All values below are calculated results, not measurements: band gap, lattice parameter a and density of 7 crystals of space group Imma, obtained with HSE06 using VASP 6.6.1.

| crystal | band gap (eV) | a (Å) | density (g/cm³) |
|---|---|---|---|
| Ca3SiO | 0.62 | 6.654 | 2.61 |
| Sr3SiO | 0.62 | 7.108 | 3.98 |
| SnSO | 1.93 | 6.653 | 4.99 |
| BaLiCuO2 | 3.49 | 5.532 | 4.90 |
| SrSnO3 | 3.49 | 5.718 | 6.38 |
| Be4SO3 | 5.53 | 5.738 | 2.70 |
| MgAlGaO4 | 5.81 | 5.765 | 4.43 |

SrSnO3 and MgAlGaO4 have nearly the same lattice parameter a (5.718 Å and 5.765 Å) but clearly different band gap (3.49 eV and 5.81 eV). Sorting by lattice parameter a roughly reverses the order by band gap, with a larger lattice parameter a usually meaning a smaller band gap. MgAlGaO4 and BaLiCuO2 do not fit the tendency. The lattice parameter a of MgAlGaO4 is larger (5.765 Å against 5.532 Å), while its band gap is larger (5.81 eV against 3.49 eV).